## Calculated values: defect formation energy and maximum gap near the Fermi level of point defects in crystals that contain tellurium

The following table gives calculated defect formation energy and maximum gap near the Fermi level for 11 point defects in crystals that contain tellurium. The calculations used PBEsol as implemented in VASP.

```
crystal	crystal structure	defect	defect formation energy (eV)	max. gap near the Fermi level (eV)
MoTeSe	–	Mo-on-Se antisite, sheet, cell of 36 atoms	5.5	0.604
HfTeSe	–	Te vacancy, sheet, cell of 35 atoms	2.2	0.353
Zn4Te2SeS	P-42m	Te-on-S antisite, cell of 32 atoms	0.6	1.014
ZnBeTeSe	Pmm2	Be-on-Te antisite, cell of 32 atoms	4.0	0.957
ZnHg2Te3	C2	Zn-on-Te antisite (4-fold site), −2% biaxial strain in the (100) plane, cell of 24 atoms	1.3	0.294
MgTe	wurtzite	Mg vacancy, cell of 35 atoms	2.4	2.159
MgZn2Te3	P3m1	O interstitial, cell of 25 atoms	-1.6	1.217
Zn2Cd3TeS4	I-4m2	Zn vacancy, cell of 29 atoms	3.3	1.088
Zn2BeHgTe4	Pm	Te interstitial, cell of 33 atoms	1.4	0.806
LiGaTe2	P-4m2	Te vacancy, cell of 31 atoms	2.2	0.415
In2HgTe4	I-4	H interstitial, cell of 36 atoms	1.3	0.444
```

The maximum gap near the Fermi level is largest for the Mg vacancy in MgTe, with 2.159 eV, and smallest for the Zn-on-Te antisite in ZnHg2Te3, with 0.294 eV. The maximum gap near the Fermi level does not follow the defect formation energy in any evident manner here.

The energies listed apply to neutral defects, taking the pure elements as the source and sink of exchanged atoms.